Point defects in crystals that contain nitrogen: distance to the site's neighbours, density of states near the Fermi level and change in volume per atom

This screening covers 9 point defects in crystals that contain nitrogen. For each crystal, the distance to the site's neighbours, density of states near the Fermi level and change in volume per atom were computed at the PBEsol level using VASP.

| crystal | crystal structure | defect | mean distance to neighbours (Å) | DOS within 0.4 eV of the Fermi level (states/eV per atom) | change in volume (%) |
|---|---|---|---|---|---|
| TiN | rock salt | 6.25% Sc | 2.15 | 0.386 | 1.028 |
| HfTiN2 | P4/mmm | 25% C | 2.20 | 0.347 | 1.497 |
| Nb2N | P-31m | 11.1% B | 2.20 | 0.384 | 1.314 |
| TaNb4N5 | Amm2 | 20% C | 2.22 | 0.334 | 1.026 |
| ZrN | rock salt | 6.25% C | 2.27 | 0.311 | 0.501 |
| ZrHfN2 | P4/nmm | P-doped, cell of 32 atoms | 2.41 | 0.315 | 3.341 |
| Hf3CN2 | P-3m1 | S-doped, cell of 24 atoms | 2.44 | 0.264 | 3.784 |
| ZrHf4N5 | I4/m | 20% Cl | 2.49 | 0.339 | 9.792 |
| Ga2AsN | R3m | 25% S | 2.52 | 0.179 | 9.468 |

The change in volume per atom of ZrHf4N5 with 20% Cl is the largest in this set, at 9.792 %. At the other end, ZrN with 6.25% C has a change in volume per atom of 0.501 %. The distance to the site's neighbours generally increases with the change in volume per atom. This holds for most, though not necessarily all, of the crystals. An example against the trend is HfTiN2 with 25% C. Its change in volume per atom of 1.497 % exceeds the 0.501 % of ZrN with 6.25% C. Its distance to the site's neighbours of 2.20 Å is nonetheless smaller than that of ZrN with 6.25% C, which is 2.27 Å.